Calculated electron affinity, minimum direct gap and ionisation energy of films that contain phosphorus

Listed below are the electron affinity, minimum direct gap and ionisation energy of 10 films that contain phosphorus. The numbers come from calculations with revTPSS as the method and VASP as the code. All calculations start from structures that were relaxed earlier with PBEsol.

| crystal | crystal structure | film | electron affinity (eV) | minimum direct gap (eV) | ionisation energy (eV) |
|---|---|---|---|---|---|
| Na4HgP2(11-20) | R-3m | 5.0 Å | 1.94 | 1.2 | 2.922 |
| Na3AlP2(001) | Ibam | 6.7 Å | 2.85 | 1.2 | 4.004 |
| Zn3SbP5(001) | – | 14 Å, Sb at the surface | 3.10 | 1.8 | 4.407 |
| Cd2PI(11-20) | P3m1 | 10.9 Å | 3.78 | 1.2 | 4.959 |
| AsP(11-20) | R3m | 5.4 Å | 4.71 | 0.6 | 4.983 |
| ZnP2(001) | – | 14 Å, P at the surface | 3.47 | 1.9 | 5.028 |
| Ga5As4P(11-20) | R3m | 6.0 Å | 4.89 | 0.5 | 5.074 |
| In3AsP2(11-20) | P3m1 | 8.4 Å | 3.84 | 1.3 | 5.117 |
| Al2InAs2P(100) | I-4m2 | 4.1 Å | 3.67 | 1.8 | 5.309 |
| Al2InAsP2(11-20) | P3m1 | 8.0 Å | 4.18 | 1.5 | 5.419 |

As a rule, where the electron affinity is larger, the ionisation energy is higher too. The tendency does not hold for AsP(11-20) compared with Al2InAs2P(100). With 4.71 eV its electron affinity is larger than the 3.67 eV of Al2InAs2P(100), while its ionisation energy of 4.983 eV is lower than 5.309 eV. The highest ionisation energy in this set belongs to Al2InAsP2(11-20) (5.419 eV) and the lowest to Na4HgP2(11-20) (2.922 eV).